The table below lists the density, minimum direct gap and mean nearest-neighbour distance of 9 crystals that contain germanium, calculated with SCAN in GPAW 26.7.0.

| crystal | structure | density (g/cm³) | minimum direct gap (eV) | mean nearest-neighbour distance (Å) |
|---|---|---|---|---|
| Si3GeO8 | C2 | 2.8 | 5.45 | 1.6341 |
| Si3Ge | P-4m2 | 3.2 | 0.87 | 2.3674 |
| Si2Ge | I-4m2 | 3.4 | 0.82 | 2.3778 |
| GeC3O8 | C2 | 3.7 | 4.93 | 1.3997 |
| SiGe | P6_3mc | 3.9 | 0.55 | 2.3920 |
| SiGe15 | P3m1 | 5.1 | 0.20 | 2.4419 |
| GeC | P6_3mc | 5.9 | 3.44 | 1.9788 |
| GeO2 | P4_2/mnm | 6.2 | 2.28 | 1.8793 |
| TiNiGe | half-Heusler | 6.8 | 1.63 | 2.4217 |

SiGe15 tops the table for mean nearest-neighbour distance with 2.4419 Å, while GeC3O8 comes last with 1.3997 Å. The mean nearest-neighbour distance and the minimum direct gap broadly move in opposite directions: crystals with a larger mean nearest-neighbour distance mostly show a smaller minimum direct gap. TiNiGe and Si2Ge go against this tendency. TiNiGe has the larger mean nearest-neighbour distance (2.4217 Å against 2.3778 Å), yet its minimum direct gap is larger (1.63 eV against 0.82 eV).